## Lattice parameter a and density across crystals with the cubic perovskite structure

This section reports the lattice parameter a and density of 11 crystals with the cubic perovskite structure. The values were computed at the SevenNet-l3i5+D3(BJ) level using SevenNet. The mean atomic mass is not a calculated result. It follows directly from the chemical formula.

| crystal | a (Å) | density (g/cm³) | mean atomic mass (u) |
|---|---|---|---|
| KCdF3 | 4.4388 | 3.96 | 41.7 |
| CsCdCl3 | 5.2687 | 3.99 | 70.3 |
| LaAlO3 | 3.7849 | 6.55 | 42.8 |
| CaTiO3 | 3.8624 | 3.92 | 27.2 |
| SrTiO3 | 3.9167 | 5.07 | 36.7 |
| SrZrO3 | 4.1747 | 5.18 | 45.4 |
| MgTiO3 | 3.8191 | 3.58 | 24.0 |
| KTaO3 | 4.0097 | 6.90 | 53.6 |
| ScBiO3 | 4.0450 | 7.58 | 60.4 |
| SrHfO3 | 4.1191 | 7.46 | 62.8 |
| CaZrO3 | 4.1407 | 4.19 | 35.9 |

In general, the mean atomic mass rises with the density, though not in every case. LaAlO3 and CsCdCl3 run against this tendency. LaAlO3 has the higher density (6.55 g/cm³ against 3.99 g/cm³), yet its mean atomic mass is lower (42.8 u against 70.3 u). CsCdCl3 has the heavier atoms and yet the lower density. This follows from the volume per atom, which is 29.251 Å³ for CsCdCl3 against 10.844 Å³ for LaAlO3. Density equals mean atomic mass divided by volume per atom. The extra volume of CsCdCl3 more than offsets its heavier atoms. The density hardly separates KCdF3 (3.96 g/cm³) from CsCdCl3 (3.99 g/cm³). The mean atomic mass does, with 41.7 u against 70.3 u.